Below are calculated values of electron affinity, ionisation energy, band gap and surface energy for 10 films with (11-20) faces that contain carbon. All calculations used r2SCAN in GPAW.

| crystal | crystal structure | film | electron affinity (eV) | ionisation energy (eV) | band gap (eV) | surface energy (J/m²) |
|---|---|---|---|---|---|---|
| BaMgC2O6(11-20) | R-3m | 10.1 Å | 2.4 | 6.9 | 4.45 | 0.913 |
| Al2CO(11-20) | P-6m2 | 8.6 Å | 2.5 | 5.3 | 2.76 | 1.375 |
| Na2PdC2(11-20) | P-3m1 | 4.5 Å | 1.8 | 3.2 | 1.48 | 0.465 |
| TiSiC2(11-20) | P3m1 | 8.1 Å | 3.2 | 4.4 | 1.21 | 2.030 |
| HfSiC2(11-20) | R3m | 6.6 Å | 2.8 | 3.8 | 1.05 | 1.672 |
| Si3Ge4C(11-20) | P3m1 | 3.7 Å | 4.2 | 5.0 | 0.87 | 0.620 |
| LiBC(11-20) | P6_3/mmc | 4.1 Å | 3.5 | 4.0 | 0.48 | 3.099 |
| GePb3C2(11-20) | P3m1 | 5.9 Å | 3.7 | 4.2 | 0.48 | 0.009 |
| WSiC2(11-20) | R3m | 6.2 Å | 4.6 | 4.7 | 0.19 | 2.048 |
| NbSiC2(11-20) | R3m | 6.4 Å | 4.0 | 4.2 | 0.15 | 1.801 |

Crystals with a larger band gap mostly have a smaller electron affinity. Compare Si3Ge4C(11-20) and LiBC(11-20). The band gap is 0.87 eV for Si3Ge4C(11-20) and 0.48 eV for LiBC(11-20), and the electron affinity is 4.2 eV for Si3Ge4C(11-20) and 3.5 eV for LiBC(11-20). The crystal with the larger band gap thus has the larger electron affinity, against the tendency. The 5 crystals that contain silicon have a mean electron affinity of 3.8 eV. The others average 2.8 eV.